SIESTA 5.4.2 calculations at the PBEsol level supplied the density of states near the Fermi level and work function of the 17 films that contain titanium collected here. All geometries had first been relaxed with PBE, a different method from the one used here.

```
crystal,crystal structure,film,DOS within 0.2 eV of the Fermi level (states/eV per atom),work function (eV)
ZrTiN2(110),P4/mmm,6.7 Å,0.421,2.45
HfTi2N3(110),I4/mmm,6.5 Å,0.359,2.60
Zr2TiN3(10-10),–,"8 Å, Ti at the surface",0.366,2.63
HfTi4N5(001),I4/m,6.5 Å,0.446,2.79
ZrTiCrN3(010),Imm2,8.8 Å,0.325,2.96
TiN(110),rock salt,13.5 Å,0.418,2.99
TiTaN(100),Cmmm,10.5 Å,0.791,3.00
Ti2NbN3(001),I4/mmm,6.5 Å,0.333,3.05
TiNiSi(001),P4/nmm,18.6 Å,0.548,3.26
Ti3CN2(10-10),P-3m1,7.9 Å,0.410,3.58
TiSi2(001),Fddd,4.3 Å,0.782,3.77
Ti2AlCu(110),Pmmm,9.3 Å,1.163,4.09
TiW(010),Cmmm,13.7 Å,1.448,4.12
Ti3Al2Cu(001),P2/m,13.6 Å,0.999,4.22
TiVSi4(010),Amm2,8.7 Å,0.582,4.27
HfTiSi4(010),Amm2,3.6 Å,0.930,4.45
TiCu2W(001),–,"12 Å, W at the surface",0.929,4.58
```

Where the density of states near the Fermi level is higher, the work function is usually larger too. ZrTiN2(110) and Ti2NbN3(001) do not fit the pattern. The density of states near the Fermi level of ZrTiN2(110), 0.421 states/eV per atom, is higher than that of Ti2NbN3(001), 0.333 states/eV per atom, but its work function is smaller: 2.45 eV versus 3.05 eV. Those that contain nitrogen, 9 in all, reach a mean density of states near the Fermi level of 0.430 states/eV per atom, while the remaining crystals average 0.923 states/eV per atom.